# Fermi velocity and density of states near the Fermi level of crystals of space group P4/mmm

Using PBEsol in Quantum ESPRESSO 7.5, we calculated the Fermi velocity and density of states near the Fermi level of 11 crystals of space group P4/mmm, and the results are listed below. Before these calculations, the crystal structures were relaxed with PBE. The mean atomic mass is not a calculated result. It follows directly from the formula.

<table>
<tr><th>crystal</th><th>mean atomic mass (u)</th><th>mean Fermi velocity (×10⁵ m/s)</th><th>DOS within 0.2 eV of the Fermi level (states/eV per atom)</th></tr>
<tr><td>Ti2AlCu</td><td>46.6</td><td>2.867</td><td>1.2</td></tr>
<tr><td>AlFeNi2</td><td>50.1</td><td>3.212</td><td>0.8</td></tr>
<tr><td>TiAlRu2</td><td>69.2</td><td>3.761</td><td>0.6</td></tr>
<tr><td>NbAlCo2</td><td>59.4</td><td>3.804</td><td>0.7</td></tr>
<tr><td>TaAlRu2</td><td>102.5</td><td>4.504</td><td>0.2</td></tr>
<tr><td>Al2RhIr</td><td>87.3</td><td>4.506</td><td>0.3</td></tr>
<tr><td>AlCuPt2</td><td>120.2</td><td>5.790</td><td>0.2</td></tr>
<tr><td>Al2PtRh</td><td>88.0</td><td>5.800</td><td>0.4</td></tr>
<tr><td>HfTiN2</td><td>63.6</td><td>7.248</td><td>0.4</td></tr>
<tr><td>Hf2SN</td><td>100.8</td><td>8.109</td><td>0.5</td></tr>
<tr><td>HgPd</td><td>153.5</td><td>9.337</td><td>0.3</td></tr>
</table>

On average, the density of states near the Fermi level is 0.7 states/eV per atom for the 3 crystals that contain titanium, and 0.4 states/eV per atom for the others. In most cases, the crystals with a higher density of states near the Fermi level show a lower mean atomic mass. Exceptions exist. Take Hf2SN: its density of states near the Fermi level, 0.5 states/eV per atom, is higher than that of Al2RhIr, 0.3 states/eV per atom. Yet its mean atomic mass, 100.8 u, is higher than that of Al2RhIr, 87.3 u.